Below are 9 crystals that contain platinum. The columns give their longitudinal speed of sound and Drude plasma energy. These values come from PBEsol calculations in VASP 6.6.1.

```json
[
  {"crystal": "YPt2", "structure": "cubic Laves", "longitudinal speed of sound (km/s)": 4.553, "Drude plasma energy (eV)": 3.714},
  {"crystal": "AlPt", "structure": "R-3m", "longitudinal speed of sound (km/s)": 4.669, "Drude plasma energy (eV)": 7.064},
  {"crystal": "Cu2PtRh", "structure": "I4/mmm", "longitudinal speed of sound (km/s)": 4.765, "Drude plasma energy (eV)": 5.492},
  {"crystal": "CuPtIrRu", "structure": "P4mm", "longitudinal speed of sound (km/s)": 5.305, "Drude plasma energy (eV)": 5.892},
  {"crystal": "NiPtRu2", "structure": "P-6m2", "longitudinal speed of sound (km/s)": 5.557, "Drude plasma energy (eV)": 5.863},
  {"crystal": "Al3NiPtRh", "structure": "P4mm", "longitudinal speed of sound (km/s)": 5.546, "Drude plasma energy (eV)": 5.412},
  {"crystal": "FeNiPt", "structure": "P3m1", "longitudinal speed of sound (km/s)": 5.164, "Drude plasma energy (eV)": 6.538},
  {"crystal": "MnPt3", "structure": "Cu3Au type", "longitudinal speed of sound (km/s)": 4.617, "Drude plasma energy (eV)": 6.149},
  {"crystal": "FeCoPt", "structure": "Imm2", "longitudinal speed of sound (km/s)": 4.974, "Drude plasma energy (eV)": 5.651}
]
```

Knowing the longitudinal speed of sound does not help to predict the Drude plasma energy for these crystals.